**A comparison of defect formation energy, maximum shift of a host atom and outward shift of the neighbours across point defects in crystals that contain silicon**

Calculations with MACE-MPA-0+D3(BJ), performed in MACE 0.3.16, provide the defect formation energy, maximum shift of a host atom and outward shift of the neighbours of the 9 point defects in crystals that contain silicon gathered in the following table.

| crystal | crystal structure | defect | defect formation energy (eV) | max. shift of a host atom (Å) | mean outward shift of neighbours (Å) |
|---|---|---|---|---|---|
| In2Si2O7 | C2/m | Si-on-In antisite, cell of 33 atoms | -1.1 | 0.66 | -0.347 |
| YScSi2O7 | C2 | O vacancy (site 2 of 4), cell of 32 atoms | 6.5 | 0.20 | -0.190 |
| Al4SiO8 | C2/m | O vacancy (next to 4 Al), cell of 25 atoms | 8.0 | 0.37 | -0.058 |
| YTaSi2O8 | I-4m2 | O vacancy (site 2 of 2), cell of 35 atoms | 5.1 | 0.33 | -0.228 |
| SiSnC2 | P3m1 | C vacancy (site 4 of 6), cell of 35 atoms | -0.9 | 0.18 | -0.149 |
| Si6GeC5 | P31m | Si vacancy (site 1 of 3), cell of 35 atoms | 1.3 | 1.66 | 0.035 |
| HfSi2SnO8 | I-4m2 | Si vacancy (site 1 of 2), cell of 35 atoms | 14.8 | 0.07 | -0.022 |
| Si3Ge3N8 | P-6 | Si vacancy, cell of 41 atoms | 11.5 | 0.22 | 0.045 |
| CaTiSiO5 | C2/c | Ca vacancy, cell of 31 atoms | 9.2 | 0.19 | 0.096 |

Of all entries, the Ca vacancy in CaTiSiO5 shows the largest outward shift of the neighbours and the Si-on-In antisite in In2Si2O7 the smallest. In most cases, a crystal with a larger outward shift of the neighbours than another also has a higher defect formation energy. Among the departures from this tendency is the C vacancy in SiSnC2. Its outward shift of the neighbours of -0.149 Å exceeds the -0.228 Å of the O vacancy in YTaSi2O8, whereas its defect formation energy (-0.9 eV) is lower than the 5.1 eV found for the O vacancy in YTaSi2O8.

Each defect is treated as neutral, and its energy is defined relative to the pure elements, with which atoms are exchanged.